Surface energy, ionisation energy and mean nearest-neighbour distance of films with (001) faces

Listed here are 7 films with (001) faces with their surface energy, ionisation energy and mean nearest-neighbour distance, calculated with PBEsol in Quantum ESPRESSO 7.5.

```
crystal,crystal structure,film,surface energy (J/m²),ionisation energy (eV),mean nearest-neighbour distance (Å)
Cs2Te(001),Pnma,5.7 Å,0.14,2.408,3.596
SnSO(001),P2_13,11.5 Å,0.74,6.254,2.167
SrHfO3(001),Pnma,8.6 Å,1.37,5.828,2.094
HfO2(001),Pbca,15.1 Å,1.81,7.238,2.047
ZrHfO4(001),P2_1/c,10.7 Å,1.45,6.580,2.010
GeSnO4(001),P2_1/c,9.8 Å,1.44,7.560,1.886
NaBrO3(001),P2_13,13.3 Å,0.19,6.832,1.823
```

In general, a larger mean nearest-neighbour distance goes with a lower ionisation energy, with some exceptions. Compare SnSO(001) and SrHfO3(001). The mean nearest-neighbour distance is 2.167 Å for SnSO(001) and 2.094 Å for SrHfO3(001). The ionisation energy of SnSO(001), 6.254 eV, is nevertheless higher than that of SrHfO3(001), 5.828 eV.